# Computed minimum direct gap, density and volume per atom for crystals that contain niobium

Runs in GPAW 26.7.0 with r2SCAN gave the minimum direct gap, density and volume per atom of the 10 crystals that contain niobium listed in the table. The column for mean atomic mass came from the chemical formula alone, not from any calculation.

```
crystal	structure	minimum direct gap (eV)	mean atomic mass (u)	density (g/cm³)	volume per atom (Å³)
Ba2ScNbS6	Fm-3m	0.3	60.5	4.1	24.3
NbAlO4	P-4m2	2.7	30.6	5.2	9.8
NbCoSn	half-Heusler	1.5	90.2	8.6	17.4
NbRhO4	I4_1md	1.3	43.3	6.4	11.2
ScNbO4	P-4m2	2.6	33.6	5.3	10.5
LaNbSi2O8	I-4m2	2.8	34.7	4.8	11.9
Rb2NbVO6	Fm-3m	0.9	41.1	5.5	12.3
K2TaNbO6	P4/mmm	2.4	44.8	5.9	12.7
TaNbV2O10	Pm	1.6	38.3	4.2	15.1
Sr2ScNbO6	P4/mmm	1.3	40.9	5.1	13.3
```

The volume per atom ranged from 9.8 Å³ for NbAlO4 up to 24.3 Å³ for Ba2ScNbS6. The table showed a tendency for the volume per atom to be larger in crystals whose mean atomic mass was higher. Against this tendency, the volume per atom of NbRhO4 (11.2 Å³) was smaller than that of TaNbV2O10 (15.1 Å³), even though NbRhO4 had the higher mean atomic mass (43.3 u against 38.3 u).